For 8 crystals of two elements, VASP calculations at the r2SCAN level give the density and refractive index at 193 nm shown below. The column of mean atomic mass follows directly from each formula.

```
crystal  structure  density (g/cm³)  refractive index at 193 nm  mean atomic mass (u)
MoGe2       P6_222              8.9                        2.10                  80.4
FeSi2       P4/mmm              5.1                        2.42                  37.3
Ga2S3           Cc              3.6                        2.62                  47.1
VPt8        I4/mmm             19.8                        1.23                 179.1
Al2Te3      I4_1md              4.0                        1.63                  87.4
TiIr     CsCl type             13.3                        1.08                 120.0
V3B2        P4/mbm              5.9                        1.91                  34.9
TeO2      P4_12_12              5.9                        1.92                  53.2
```

The mean atomic mass is mostly lower where the refractive index at 193 nm is higher. Compare MoGe2 with V3B2. With 2.10, MoGe2 has the higher refractive index at 193 nm (against 1.91), yet its mean atomic mass of 80.4 u is higher than the 34.9 u of V3B2. Refractive index at 193 nm ranges from 1.08 for TiIr to 2.62 for Ga2S3.